## Poisson's ratio and mean nearest-neighbour distance of crystals of three elements

Below are Poisson's ratio and mean nearest-neighbour distance of 9 crystals of three elements. All values were calculated in MACE 0.3.16 with MACE-MPA-0.

```
crystal   structure  Poisson's ratio  mean nearest-neighbour distance (Å)
Ga4CoIr3      Im-3m            0.398                                 2.62
Zn3Ga2O6        R3m            0.360                                 1.98
Zr3HfO8          P2            0.313                                 2.06
Al8SbP7         R3m            0.306                                 2.39
Y2Si2O7      P2_1/c            0.294                                 1.76
HfTi2N3        P2/m            0.265                                 2.15
Mo2AsP         Pmm2            0.258                                 2.46
V2NiS4         C2/m            0.257                                 2.32
TiSi5N8        R-3m            0.206                                 1.84
```

Ga4CoIr3 has the largest mean nearest-neighbour distance (2.62 Å), Y2Si2O7 the smallest mean nearest-neighbour distance (1.76 Å). No clear link between mean nearest-neighbour distance and Poisson's ratio appears in these data.